For 9 crystals of space group R3m that contain phosphorus, the formation energy and lattice parameter a were calculated with optB88-vdW, using SIESTA, and the results are collected in the following table. The mean atomic mass is not a result of the calculations but follows directly from the chemical formula.

```
crystal     formation energy (eV/atom)  mean atomic mass (u)  a (Å)
In7Sb3P4                         -0.12                 92.35   4.44
In5As3P2                         -0.22                 86.08   4.32
Ga2In2As3P                       -0.28                 78.10   4.20
AlIn4P5                          -0.31                 64.11   4.17
Al7Sb3P4                         -0.46                 48.43   4.13
GaBAsP                           -0.14                 46.61   3.68
ScNbPS2                          -1.47                 46.59   3.56
Al5As3P2                         -0.68                 42.16   4.01
B7Sb3P4                           0.05                 40.35   3.48
```

The lattice parameter a and the mean atomic mass are seen to rise together in most cases, so that crystals with a larger lattice parameter a tend to show a higher mean atomic mass. If Al5As3P2 is compared with GaBAsP, the tendency is seen to be reversed. The lattice parameter a of Al5As3P2 (4.01 Å) is larger than that of GaBAsP (3.68 Å), whereas its mean atomic mass (42.16 u) is lower than that of GaBAsP (46.61 u). The largest lattice parameter a in the table is found for In7Sb3P4, at 4.44 Å, and the smallest lattice parameter a for B7Sb3P4, at 3.48 Å.